Crystals that contain molybdenum: bulk modulus, Young's modulus, density and volume per atom

We calculated the bulk modulus, Young's modulus, density and volume per atom of 9 crystals that contain molybdenum with PBEsol, using the unnamed plane-wave code, and collected the results in the table below.

| crystal | bulk modulus (GPa) | Young's modulus (GPa) | density (g/cm³) | volume per atom (Å³) |
|---|---|---|---|---|
| TaMoC2 (P-3m1) | 335.40 | 511.4 | 11.50 | 10.864 |
| NbRu4Mo (C2/m) | 281.72 | 215.4 | 11.27 | 14.568 |
| NbCo4Mo (C2/m) | 241.18 | 251.8 | 9.70 | 12.118 |
| W2MoSi5Ge (Cm) | 221.09 | 441.2 | 9.19 | 13.587 |
| MoAs (NiAs type) | 200.87 | 297.2 | 8.99 | 15.785 |
| ZrMoN2 (P4/mmm) | 306.29 | 334.7 | 8.26 | 10.809 |
| TiMoN2 (P6_3/mmc) | 332.17 | 547.4 | 7.42 | 9.619 |
| TiMoN (R3m) | 243.83 | 169.1 | 7.32 | 11.941 |
| MoSe2 (Pa-3) | 108.16 | 128.9 | 7.12 | 19.751 |

Crystals with a higher Young's modulus tend to have a smaller volume per atom. MoAs and TiMoN run the other way. The Young's modulus of MoAs, at 297.2 GPa, is higher than the 169.1 GPa of TiMoN, yet the volume per atom of MoAs is larger, at 15.785 Å³ against 11.941 Å³.